Calculated density and volume per atom of crystals that contain tantalum

The density and volume per atom of 14 crystals that contain tantalum were calculated with MACE 0.3.16 at the MACE-MPA-0 level and are collected in the table. The mean atomic mass column is derived from the formula and is not a result of the runs.

| crystal | density (g/cm³) | mean atomic mass (u) | volume per atom (Å³) |
|---|---|---|---|
| TaMo (P4/mmm) | 13.555 | 138 | 16.96 |
| TaAl2 (Cmmm) | 8.108 | 78 | 16.04 |
| Ti3Ta2CuRu4 (P4mm) | 10.740 | 97 | 15.05 |
| TaNbRh6 (P4/mmm) | 12.409 | 111 | 14.91 |
| Ta2Nb2Mo2C3 (C2/m) | 10.653 | 86 | 13.43 |
| LaTaN2O (Fmmm) | 9.068 | 73 | 13.33 |
| TiTaVWC2 (Pm) | 10.703 | 81 | 12.61 |
| TaAgO3 (R-3c) | 8.945 | 67 | 12.50 |
| Ta3Mo3C4 (P3m1) | 11.908 | 88 | 12.25 |
| Ta3Nb3C5N (Pm) | 10.286 | 75 | 12.05 |
| TaNb4C5 (C2/m) | 8.939 | 61 | 11.38 |
| Li4TaNb2BiO12 (R3) | 5.810 | 40 | 11.37 |
| TaNb2WC4 (Pmm2) | 10.973 | 75 | 11.32 |
| TaVC2 (Pmm2) | 10.218 | 64 | 10.40 |

Crystals with a higher mean atomic mass tend to have a larger volume per atom as well. Compare Ta3Mo3C4 and TaAl2: 88 u against 78 u for the mean atomic mass, but 12.25 Å³ against 16.04 Å³ for the volume per atom, so the volume per atom of Ta3Mo3C4 is smaller despite its higher mean atomic mass.

TaMo has the largest volume per atom in the table (16.96 Å³), and TaVC2 the smallest volume per atom (10.40 Å³). The 7 crystals that contain carbon have a mean volume per atom of 11.92 Å³, against 14.31 Å³ for the rest.